## Computed mean nearest-neighbour distance, longitudinal speed of sound and Poisson's ratio for crystals that contain oxygen

We report the calculated mean nearest-neighbour distance, longitudinal speed of sound and Poisson's ratio of 16 crystals that contain oxygen. All values come from MACE-MPA-0 runs in MACE 0.3.16.

\begin{tabular}{lrrrr}
\hline
crystal & structure & mean nearest-neighbour distance (Å) & longitudinal speed of sound (km/s) & Poisson's ratio \\
\hline
Sr6SnPbO2 & Fm-3m & 2.8023 & 4.17 & 0.20 \\
CsLiNb2O6 & P4/mmm & 2.2038 & 7.35 & 0.27 \\
La2Si3N4O3 & P-42\_1m & 1.8232 & 7.35 & 0.28 \\
ScCuSeO & Pmm2 & 2.1546 & 5.16 & 0.28 \\
SiSn3O8 & P2/m & 1.9546 & 7.26 & 0.28 \\
Cd2As2O7 & Fd-3m & 1.9629 & 6.73 & 0.29 \\
Sn2Sb2O7 & Fd-3m & 2.1402 & 6.13 & 0.29 \\
Sc2AlBiO6 & R-3 & 2.0207 & 6.45 & 0.30 \\
Sc2AsPO8 & I-4m2 & 1.7269 & 7.64 & 0.30 \\
ScGaBi2O6 & R3 & 2.0714 & 4.34 & 0.31 \\
Hf2NbWO8 & P1 & 2.0644 & 5.32 & 0.33 \\
AlGa3Au4O8 & P-3m1 & 2.0381 & 4.68 & 0.33 \\
TiV7O16 & P1 & 1.8444 & 7.67 & 0.33 \\
K2MgO2 & Immm & 2.2908 & 4.53 & 0.34 \\
MgZnCdO3 & Imm2 & 2.0401 & 5.39 & 0.36 \\
Hf2FeCuO6 & R3 & 2.0642 & 5.11 & 0.37 \\
\hline
\end{tabular}

The data give no clear link between the Poisson's ratio and the longitudinal speed of sound.